# Computed density of states near the Fermi level and net spin moment per atom across crystals that contain nitrogen

For 17 crystals that contain nitrogen, the density of states near the Fermi level and net spin moment per atom were calculated with PBEsol using Quantum ESPRESSO, and the table gives the results.

| crystal | DOS within 0.2 eV of the Fermi level (states/eV per atom) | net moment per atom (μB) |
|---|---|---|
| ZrCrN2 (P4/mmm) | 0.4 | 0.72 |
| HfCr2N3 (I4/mmm) | 0.5 | 0.89 |
| CrWN2 (R-3m) | 0.5 | 0.68 |
| ZrHfCr2N4 (Pmm2) | 0.5 | 0.43 |
| Mn2NCl (P-4m2) | 0.7 | 1.27 |
| ZrTi2VN4 (P2/m) | 0.4 | 0.07 |
| Hf2Cr3CN4 (R-3m) | 0.5 | 0.71 |
| V4Co4N (Imm2) | 1.2 | 0.14 |
| Mn3AlN (Pm-3m) | 0.6 | 0.57 |
| Fe3RhN (Pm-3m) | 1.0 | 1.67 |
| Hf2Nb2CrN5 (R3m) | 0.3 | 0.21 |
| Cr4CN3 (Pmmm) | 0.8 | 0.81 |
| ZrTi2CrN4 (P2/m) | 0.5 | 0.17 |
| CrW2CN2 (Imm2) | 0.5 | 0.41 |
| Hf3VN4 (P4/mmm) | 0.5 | 0.14 |
| Mn3NCl3 (Pm-3m) | 0.3 | 1.99 |
| Ni2BrN (P-6m2) | 1.0 | 0.01 |

Of all entries, Mn3NCl3 reaches the largest net spin moment per atom (1.99 μB) and Ni2BrN the smallest (0.01 μB). Across the table, the density of states near the Fermi level says little about the net spin moment per atom. For the rest of the table the mean net spin moment per atom is 0.50 μB, compared with 1.28 μB for the 3 crystals that contain manganese.